### Calculated maximum atomic spin moment and gap between filled and empty levels of point defects in crystals that contain oxygen

The maximum atomic spin moment and gap between filled and empty levels of the 12 point defects in crystals that contain oxygen in the following table are calculated values, obtained with DD-r2SCANH as implemented in the unnamed code. The crystal structures used here had been relaxed beforehand with HSE06.

| crystal | crystal structure | defect | max. spin moment of an atom (μB) | gap between filled and empty levels (eV) |
|---|---|---|---|---|
| La2MgHfO6 | P2_1/c | N-doped, cell of 40 atoms | 0.732 | 3.493 |
| Sr2SnO4 | Cmce | P-doped, cell of 28 atoms | 0.495 | 2.499 |
| Ga2O3 | C2/m | Cu-doped, cell of 30 atoms | 1.138 | 3.157 |
| BaTiO3 | Amm2 | As-doped, cell of 40 atoms | 0.425 | 1.702 |
| Li2O | antifluorite | Hg-doped, cell of 48 atoms | 0.166 | 3.147 |
| ZrO2 | Pca2_1 | Sb-doped, cell of 48 atoms | 0.205 | 1.970 |
| LaVO4 | P2_1/c | Hf-doped, cell of 24 atoms | 0.811 | 3.506 |
| NbGaO4 | C2/m | 16.7% Zn | 0.804 | 3.052 |
| LuVO4 | I4_1/amd | 4.17% P | 0.388 | 2.465 |
| GeO2 | P3_121 | Li-doped, cell of 27 atoms | 0.826 | 4.048 |
| Y2Si2O7 | C2/m | B-doped, cell of 33 atoms | 0.721 | 4.655 |
| YTaO4 | C2/c | Mo-doped, cell of 24 atoms | 0.563 | 2.974 |

There is a general tendency for the gap between filled and empty levels to be larger in crystals whose maximum atomic spin moment is larger. This is not without exceptions. Cu-doped Ga2O3, whose maximum atomic spin moment of 1.138 μB is larger than that of B-doped Y2Si2O7 (0.721 μB), has a gap between filled and empty levels of 3.157 eV, which is smaller than the 4.655 eV of B-doped Y2Si2O7. The maximum atomic spin moment is largest for Cu-doped Ga2O3, at 1.138 μB, and smallest for Hg-doped Li2O, at 0.166 μB.